This memo covers 11 crystals of four elements. For each one the table gives the estimated Vickers hardness and Debye temperature, calculated with PET-OMAD-S in UPET.

| crystal | structure | estimated Vickers hardness (GPa) | elastic Debye temperature (K) |
|---|---|---|---|
| AlGa4In3Sb8 | Pm | 3.3 | 212.2 |
| AlGaIn2Sb4 | P3m1 | 3.3 | 213.4 |
| Al2InSb2As | P3m1 | 3.8 | 250.7 |
| Ga2In2SbAs3 | Cm | 3.9 | 240.6 |
| AlGa4Sb4As | Cm | 4.4 | 258.7 |
| GaIn2AsP2 | Cc | 4.8 | 289.4 |
| AlGa3Sb2As2 | Cmm2 | 4.9 | 282.9 |
| AlGaSbP | Cm | 5.0 | 319.4 |
| Al3In3AsP5 | P1 | 5.1 | 342.1 |
| Ga2BSbAs2 | I-4m2 | 5.8 | 317.3 |
| B3SbAsP | Imm2 | 14.4 | 589.8 |

Of all entries, B3SbAsP shows the highest Debye temperature (589.8 K), while AlGa4In3Sb8 shows the lowest Debye temperature (212.2 K). Debye temperature and estimated Vickers hardness broadly move together. Most crystals with a higher Debye temperature also have a higher estimated Vickers hardness. I find that Al2InSb2As and Ga2In2SbAs3 break the tendency. Al2InSb2As has the higher Debye temperature (250.7 K to 240.6 K), while its estimated Vickers hardness, 3.8 GPa, is lower than that of Ga2In2SbAs3, 3.9 GPa.

Calculations of this kind cannot tell me whether every crystal here can be made, and some are known only on paper.